## Maximum zone-centre phonon frequency without LO shift, density and minimum optical phonon frequency for crystals that contain oxygen

This page collects calculated maximum zone-centre phonon frequency without LO shift, density and minimum optical phonon frequency for 11 crystals that contain oxygen. The calculations used SevenNet-0+D3(BJ) as implemented in SevenNet 0.13.0. Only the mean atomic mass is not a calculated value. It is derived from the formula.

| crystal | structure | max. phonon at Γ, no LO shift (cm⁻¹) | density (g/cm³) | mean atomic mass (u) | min. optical phonon at Γ (cm⁻¹) |
|---|---|---|---|---|---|
| TiSiO4 | F222 | 1098.87 | 2.3 | 23.32 | 16 |
| Ca3Ga2Cl2O5 | I4/mmm | 790.04 | 4.1 | 34.21 | -93 |
| La2ScInO6 | R-3 | 651.77 | 6.5 | 53.36 | -78 |
| LaScPbO4 | I4mm | 548.79 | 7.3 | 65.01 | -66 |
| Zr2TeO3 | Pmm2 | 721.58 | 5.1 | 59.67 | 19 |
| BaZrAl2O6 | R32 | 777.01 | 5.8 | 37.85 | -231 |
| Y4HfSi3O14 | R-3m | 793.36 | 5.8 | 38.29 | -47 |
| MgZn6O7 | R3m | 596.87 | 5.2 | 37.76 | 41 |
| Si2GeSnO8 | Cmm2 | 871.44 | 5.5 | 31.29 | 157 |
| NaLiBi2O6 | R32 | 616.68 | 7.0 | 54.39 | -186 |
| LuGa2InO6 | P-3m1 | 676.36 | 7.4 | 52.52 | 75 |

Across the table the minimum optical phonon frequency ranges from -231 cm⁻¹ for BaZrAl2O6 to 157 cm⁻¹ for Si2GeSnO8. The minimum optical phonon frequency varies without a clear pattern when the crystals are ordered by mean atomic mass. The table lists imaginary phonon frequencies as negative numbers. Where one appears, the structure is not stable in this form.